Calculated values of volume per atom, minimum optical phonon frequency and maximum zone-centre phonon frequency without LO shift for 11 crystals of space group I4mm follow. Method: MACE-MPA-0, program: MACE.

| crystal | volume per atom (Å³) | min. optical phonon at Γ (cm⁻¹) | max. phonon at Γ, no LO shift (cm⁻¹) |
|---|---|---|---|
| TiCu2AgMo | 14.9 | 79.3 | 207.3 |
| Ca3HfCrO7 | 13.1 | −92.6 | 723.0 |
| Zr2NbCN2 | 12.1 | 110.5 | 517.8 |
| CoCuRu | 12.3 | 131.3 | 204.1 |
| TiWO5 | 18.0 | −133.6 | 919.4 |
| SrTaZnO4 | 14.5 | −86.8 | 635.8 |
| VCoCu | 12.0 | 160.5 | 251.9 |
| CoNiMo | 12.5 | 118.8 | 212.5 |
| Fe2CoNi2 | 11.4 | 111.1 | 240.8 |
| Ba3ZrHfO7 | 16.5 | 59.7 | 679.9 |
| LaInRh2Sb | 22.6 | 69.5 | 192.3 |

VCoCu has the highest minimum optical phonon frequency in the table, 160.5 cm⁻¹, and TiWO5 the lowest, −133.6 cm⁻¹. Where the minimum optical phonon frequency is higher, the volume per atom is usually smaller.

Counterexample: LaInRh2Sb, minimum optical phonon frequency 69.5 cm⁻¹, volume per atom 22.6 Å³, against Ca3HfCrO7, minimum optical phonon frequency −92.6 cm⁻¹, volume per atom 13.1 Å³. The minimum optical phonon frequency is higher for LaInRh2Sb, the volume per atom larger. CoCuRu is another exception. Its minimum optical phonon frequency is higher than that of Fe2CoNi2 (131.3 cm⁻¹ against 111.1 cm⁻¹), yet its volume per atom is larger than that of Fe2CoNi2 (12.3 Å³ against 11.4 Å³). 4 entries contain oxygen. Their minimum optical phonon frequency averages −63.3 cm⁻¹, compared with 111.6 cm⁻¹ for the others.

Phonon table: negative frequencies stand for imaginary ones. Where they appear, the structure is not stable in this arrangement.